# Crystals that contain sulfur: band gaps

GPAW 26.7.0 calculations with SCAN gave the band gaps of the 14 crystals that contain sulfur set out in the table. These runs used structures relaxed previously with r2SCAN. Unlike the other columns, the mean atomic mass is not a computed quantity but follows from the formula.

```
crystal            band gap (eV)  mean atomic mass (u)
Na2Al2SeS3 (C2)              4.0                 34.39
Rb2Li2SeS (Pmm2)             3.1                 49.31
Mg2ScCuS4 (I-42m)            2.2                 35.67
Ag2S (Pn-3m)                 1.9                 82.60
CuBSeS (P-4)                 1.8                 46.35
ZrS2 (Pca2_1)                1.3                 51.78
GaInAg2S4 (I-4)              1.1                 66.07
ZnHg3S4 (P-43m)              0.3                 99.42
TlCuSeS (P-4)                0.0                 94.74
Y2NbTe2S (P-3m1)             0.0                 93.00
ZnCu3S4 (P-43m)              0.0                 48.03
Y2SbTe2S (P-3m1)             0.0                 97.81
ZnPbSeS (P4/mmm)             0.0                 95.90
Hg2S (Pn-3m)                 0.0                144.41
```

Splitting the table, the 3 crystals that contain zinc average 0.1 eV in band gap, and the rest average 1.4 eV. There is a general tendency in the table for a higher mean atomic mass to go with a smaller band gap, although it does not hold for every pair. Ag2S goes against this: its mean atomic mass is higher than that of ZnCu3S4 (82.60 u against 48.03 u), yet its band gap is larger (1.9 eV against 0.0 eV).